**Point defects in crystals that contain tin: maximum atomic spin moment, maximum shift of a host atom and outward shift of the neighbours**

Below are 10 point defects in crystals that contain tin. For each, maximum atomic spin moment, maximum shift of a host atom and outward shift of the neighbours were computed with PBEsol in GPAW 26.7.0.

```
crystal      crystal structure                                      defect  max. spin moment of an atom (μB)  max. shift of a host atom (Å)  mean outward shift of neighbours (Å)
K4SnTe4                  P-43m                Sn vacancy, cell of 35 atoms                              0.27                          0.652                                  0.52
InCuSn2P4                  I-4  Sn vacancy (site 1 of 2), cell of 31 atoms                              0.00                          0.294                                 -0.29
Ge3SnO8                     P2  Ge vacancy (site 1 of 3), cell of 23 atoms                              0.35                          0.219                                  0.07
FeRu2Sn                Heusler                Ru vacancy, cell of 31 atoms                              2.99                          0.160                                 -0.09
Ge3Sn3N8                  R-3m                Sn vacancy, cell of 27 atoms                              0.23                          0.149                                  0.10
SnC                     P6_3mc   C vacancy (site 1 of 2), cell of 31 atoms                              0.00                          0.109                                 -0.06
SnO2                  P4_2/mnm                Sn vacancy, cell of 23 atoms                              0.41                          0.101                                  0.09
GeSnO4                 P-42_1m                Sn vacancy, cell of 23 atoms                              0.37                          0.090                                  0.06
GeSn3O8                   Immm  Sn vacancy (site 1 of 2), cell of 23 atoms                              0.38                          0.084                                  0.04
Nb4Co4Sn3Pb              P-43m  Nb vacancy (site 1 of 2), cell of 23 atoms                              0.24                          0.028                                  0.02
```

No clear link between maximum shift of a host atom and maximum atomic spin moment appears here.